Crystals of space group Pm that contain phosphorus: density and transverse speed of sound

For 16 crystals of space group Pm that contain phosphorus, we calculated the density and transverse speed of sound. The calculations used PBEsol and were carried out in the unnamed plane-wave code.

| crystal | density (g/cm³) | transverse speed of sound (km/s) |
|---|---|---|
| In2AsP | 5.21 | 2.3 |
| GaIn3As2P2 | 5.14 | 2.5 |
| AlGa5As3PN2 | 5.06 | 3.0 |
| GaInAsP | 5.04 | 2.7 |
| Ga6Sb2AsP3 | 4.97 | 2.9 |
| Ga3InAs2P2 | 4.92 | 2.9 |
| AlGa5As3P2N | 4.75 | 3.1 |
| Al2In2As3P | 4.55 | 2.7 |
| AlGa3As2P2 | 4.34 | 3.3 |
| Al2Ga4As3P3 | 4.20 | 3.3 |
| Al2Ga3In2BP8 | 3.87 | 3.5 |
| Al2GaIn2B3P8 | 3.71 | 3.9 |
| Al2GaInP4 | 3.50 | 3.5 |
| Al3Ga2InP6 | 3.42 | 3.6 |
| Al4As3P | 3.40 | 3.4 |
| Li6AsPO8 | 2.85 | 3.7 |

In most cases, the crystals with the higher density show the lower transverse speed of sound. Compare AlGa5As3PN2 with Al2In2As3P. The density is 5.06 g/cm³ for AlGa5As3PN2 and 4.55 g/cm³ for Al2In2As3P. The transverse speed of sound is 3.0 km/s for AlGa5As3PN2 and 2.7 km/s for Al2In2As3P. So AlGa5As3PN2 has the higher density but the higher transverse speed of sound.